The table below lists 15 films that contain selenium. For each crystal it gives the band gap, density of states near the Fermi level and mean nearest-neighbour distance. All values were calculated with PBEsol in VASP 6.6.1.

| crystal | crystal structure | film | band gap (eV) | DOS within 0.2 eV of the Fermi level (states/eV per atom) | mean nearest-neighbour distance (Å) |
|---|---|---|---|---|---|
| Si5Se2O8(100) | – | 10 Å, Se at the surface | 0.00 | 0.07 | 1.85 |
| Ti3Nb3Se2O10(100) | – | 10 Å, Se at the surface | 0.00 | 0.51 | 2.02 |
| W2SeO3(100) | – | 10 Å, Se at the surface | 0.00 | 0.50 | 2.04 |
| Ni2SeS(11-20) | P-6m2 | 3.5 Å | 0.00 | 1.02 | 2.22 |
| CoSe(10-10) | NiAs type | 9.2 Å | 0.00 | 0.92 | 2.35 |
| CuSe2(100) | Pnnm | 9.9 Å | 0.00 | 0.58 | 2.38 |
| NiCuTeSe(11-20) | R3m | 5.5 Å | 0.00 | 0.58 | 2.41 |
| Ti2GaSeS2(100) | C2 | 3.5 Å | 0.00 | 0.77 | 2.44 |
| NiPt2Te2Se(100) | – | 8 Å, Se at the surface | 0.00 | 0.45 | 2.49 |
| PtTeSe(11-20) | P3m1 | 9.9 Å | 0.00 | 0.31 | 2.50 |
| Ni3Te2Se(10-10) | – | 10 Å, Se at the surface | 0.00 | 0.62 | 2.53 |
| ScSe(001) | – | 8 Å, Sc at the surface | 0.00 | 0.53 | 2.61 |
| HfSnSe4(001) | I4_1/a | 10.3 Å | 0.00 | 0.26 | 2.62 |
| SbSe3(100) | P4/mmm | 11.6 Å | 0.00 | 0.53 | 2.71 |
| LuSe(110) | – | 10 Å, Lu at the surface | 0.00 | 0.74 | 2.74 |

Let us start with the mean nearest-neighbour distance. LuSe(110) has the largest mean nearest-neighbour distance in the table, at 2.74 Å. Si5Se2O8(100) has the smallest, at 1.85 Å. Sorting the crystals by mean nearest-neighbour distance does not sort them by density of states near the Fermi level. No clear link between the two appears here.